**Computed effective electron mass and minimum direct gap of crystals that contain hafnium**

Calculations with PBE in CP2K 2026.2 gave the effective electron mass and minimum direct gap shown here. The table contains 9 crystals that contain hafnium. The crystal structures had been relaxed with PBEsol before these calculations.

| crystal | electron mass (mₑ) | minimum direct gap (eV) |
|---|---|---|
| Li4Hf2SiGeO10 (P-4m2) | 0.68 | 5.0 |
| Zr3HfO8 (P-4m2) | 0.85 | 4.2 |
| BaCaHf2O6 (Pmm2) | 0.66 | 3.8 |
| Hf5GeN8 (F-43m) | 0.58 | 0.8 |
| HfFe2MoSb2 (R3m) | 0.39 | 0.4 |
| Mg2HfTiO6 (Fm-3m) | 0.28 | 1.2 |
| Ba3HfSn2O9 (Cmmm) | 0.29 | 2.5 |
| HfGeO4 (P2_12_12) | 0.45 | 3.1 |
| Hf2SiSnO8 (Cmm2) | 0.47 | 2.9 |

- The minimum direct gap ranges from 0.4 eV for HfFe2MoSb2 to 5.0 eV for Li4Hf2SiGeO10.
- The minimum direct gap and the effective electron mass tend to rise together. Where the minimum direct gap is larger, the effective electron mass is mostly larger too.
- Mg2HfTiO6 and HfFe2MoSb2 go against this tendency. Mg2HfTiO6 has the larger minimum direct gap of the two (1.2 eV against 0.4 eV). Yet its effective electron mass is smaller (0.28 mₑ against 0.39 mₑ).
- The comparison of Ba3HfSn2O9 with Hf5GeN8 gives another counterexample. For minimum direct gap, the values are 2.5 eV for Ba3HfSn2O9 and 0.8 eV for Hf5GeN8, so the minimum direct gap of Ba3HfSn2O9 is larger. For effective electron mass, the values are 0.29 mₑ for Ba3HfSn2O9 and 0.58 mₑ for Hf5GeN8, so the effective electron mass of Ba3HfSn2O9 is smaller.